For this exercise we take 8 crystals of three elements and tabulate their Debye temperature and elastic constant C12. Every value was calculated with r2SCAN, using the unnamed plane-wave code.

| crystal | structure | elastic Debye temperature (K) | C12 (GPa) |
|---|---|---|---|
| CsRbBr2 | P4/mmm | 147.9 | 7.1 |
| LiInTe2 | I-42d | 163.9 | 19.1 |
| ZrHfO4 | I-4m2 | 367.8 | 107.7 |
| HfNbN | P4/nmm | 448.3 | 128.1 |
| NiCu2Ag | P4/mmm | 328.7 | 128.3 |
| Ga3AlN4 | R-3m | 807.0 | 132.9 |
| ZrWC | P3m1 | 422.9 | 153.5 |
| Al5RhW2 | P4/mmm | 424.2 | 169.7 |

Crystals with a higher elastic constant C12 tend, on the whole, to have a higher Debye temperature as well. This does not hold for every pair. Although the elastic constant C12 of ZrWC (153.5 GPa) is higher than that of HfNbN (128.1 GPa), the Debye temperature of ZrWC is lower: 422.9 K against 448.3 K. The highest elastic constant C12 in the table belongs to Al5RhW2, at 169.7 GPa, and the lowest to CsRbBr2, at 7.1 GPa.